**Crystals with the Heusler structure: density and lattice parameter a**

The table below lists the density and lattice parameter a of 9 crystals with the Heusler structure, all of which were calculated with PET-OMat-S in UPET 0.3.1.

| crystal | density (g/cm³) | a (Å) |
|---|---|---|
| VFe2Sn | 8.7 | 5.99 |
| LiMg2Ga | 2.8 | 6.66 |
| ZrCo2Sn | 8.7 | 6.30 |
| LiMg2Tl | 5.1 | 6.99 |
| Li2TiAl | 2.5 | 6.20 |
| La2MgTl | 6.7 | 7.95 |
| ScAlAg2 | 6.6 | 6.60 |
| NdSmMg2 | 4.9 | 7.74 |
| CsNa2P | 3.1 | 7.65 |

Of all the crystals in the table, La2MgTl has the largest lattice parameter a at 7.95 Å, while VFe2Sn has the smallest lattice parameter a at 5.99 Å. For these crystals, the lattice parameter a and the density vary without any clear connection to each other. If the table is split into the 4 crystals that contain magnesium and the others, the mean lattice parameter a is 7.33 Å for the first group and 6.55 Å for the second.